### Crystals of space group P4/nmm that contain sulfur compared by lattice parameter a and band gap

For 6 crystals of space group P4/nmm that contain sulfur, lattice parameter a and band gap were computed using r2SCAN+rVV10 in VASP 6.6.1, and the results are collected below. Mean atomic mass follows from the chemical formula alone and is given for comparison.

| crystal | a (Å) | mean atomic mass (u) | band gap (eV) |
|---|---|---|---|
| HfSiS | 3.52 | 79.55 | 0.0 |
| LuHS | 3.64 | 69.35 | 0.7 |
| Cd2SeS | 3.94 | 83.96 | 0.2 |
| LaHS | 4.06 | 57.33 | 0.3 |
| MgSnS2 | 4.90 | 51.78 | 0.7 |
| PbS | 5.07 | 119.63 | 0.8 |

- Of all entries, PbS has the largest band gap (0.8 eV) and HfSiS the smallest (0.0 eV).
- In general, band gap and lattice parameter a go up together here, with a few departures.
- Not every pair fits. LuHS has 0.7 eV for the band gap and LaHS has 0.3 eV, but the lattice parameter a of LuHS (3.64 Å) is smaller than that of LaHS (4.06 Å).